For 12 films that contain chlorine, the table gives the band gap and electron affinity, as calculated with PBE0@PBE in GPAW 26.7.0. All structures were first relaxed with r2SCAN.

```
crystal	crystal structure	film	band gap (eV)	electron affinity (eV)
AgCl(001)	rock salt	21.8 Å	3.19	3.83
Rb2SnCl6(111)	Fm-3m	17.5 Å	4.77	3.51
Cs2TeCl6(111)	Fm-3m	6.0 Å	4.31	2.60
Ba2TlPCl2(11-20)	P-6m2	8.9 Å	1.89	1.70
Na3BrCl2(110)	I4/mmm	8.6 Å	6.66	1.19
NaCl(001)	rock salt	5.6 Å	7.16	1.11
BaClF(100)	P4/nmm	4.3 Å	7.51	1.08
Li3ICl2(110)	I4/mmm	13.7 Å	6.36	0.94
RbK2Cl3(010)	Immm	6.4 Å	6.79	0.73
KClO3(010)	P2_1/m	5.6 Å	7.68	0.69
KCl(110)	CsCl type	15.9 Å	6.29	0.68
CsClO4(001)	F-43m	12.1 Å	8.07	0.68
```

The electron affinity tends to be smaller where the band gap is larger. An exception: the band gap of BaClF(100) is larger than that of KCl(110) (7.51 eV against 6.29 eV), but its electron affinity is larger (1.08 eV against 0.68 eV). Of all entries, CsClO4(001) has the largest band gap and Ba2TlPCl2(11-20) the smallest: 8.07 eV and 1.89 eV.